For 6 crystals of space group P3m1 we calculated the effective hole mass and minimum direct gap with r2SCAN, using Quantum ESPRESSO, and the results are collected in the table below. All structures were relaxed with PBEsol before these calculations. The column of mean atomic masses is derived from the formulas, not from the calculations.

```
crystal  hole mass (mₑ)  minimum direct gap (eV)  mean atomic mass (u)
NaLiS2              1.4                      1.5                  23.5
KLiS2               1.2                      1.7                  27.5
ZnSiN2              0.7                      1.0                  30.4
ScAlP2              2.1                      2.2                  33.5
ZnBeS2              0.6                      3.8                  34.6
RbLiS2              1.5                      1.8                  39.1
```

On the whole, crystals with a higher mean atomic mass also tend to have a larger minimum direct gap, although the trend is not without exceptions. ZnSiN2 and NaLiS2 run against this tendency. Although the mean atomic mass of ZnSiN2 is higher, 30.4 u as against 23.5 u, its minimum direct gap (1.0 eV) is smaller than that of NaLiS2 (1.5 eV).